Calculated values for films that contain copper, density of states near the Fermi level and work function

The following table gives calculated density of states near the Fermi level and work function for 6 films that contain copper. The calculations used r2SCAN+D3(BJ) and were carried out in GPAW 26.7.0. Keep in mind that the geometries come from an earlier relaxation with PBEsol.

| crystal | crystal structure | film | DOS within 0.2 eV of the Fermi level (states/eV per atom) | work function (eV) |
|---|---|---|---|---|
| CuSn(001) | – | 7 Å, Sn at the surface | 0.3 | 3.811 |
| Cu3Se2(100) | P-42_1m | 6.2 Å | 0.7 | 5.527 |
| CuF2(010) | P2_1/c | 4.6 Å | 0.8 | 7.348 |
| AlCu(11-20) | – | 10 Å, Al at the surface | 0.3 | 4.126 |
| Al2Cu(101) | I4/mcm | 9.4 Å | 0.3 | 4.612 |
| Al5Cu7Sn2(11-20) | – | 10 Å, Sn at the surface | 0.2 | 4.417 |

In most rows, a higher density of states near the Fermi level is paired with a larger work function. Treat this as a tendency, not a rule. When CuSn(001) and Al5Cu7Sn2(11-20) are compared, the tendency is reversed: CuSn(001) has the higher density of states near the Fermi level, 0.3 states/eV per atom against 0.2 states/eV per atom, yet its work function is smaller, 3.811 eV against 4.417 eV. The density of states near the Fermi level spans a range from 0.2 states/eV per atom for Al5Cu7Sn2(11-20) up to 0.8 states/eV per atom for CuF2(010).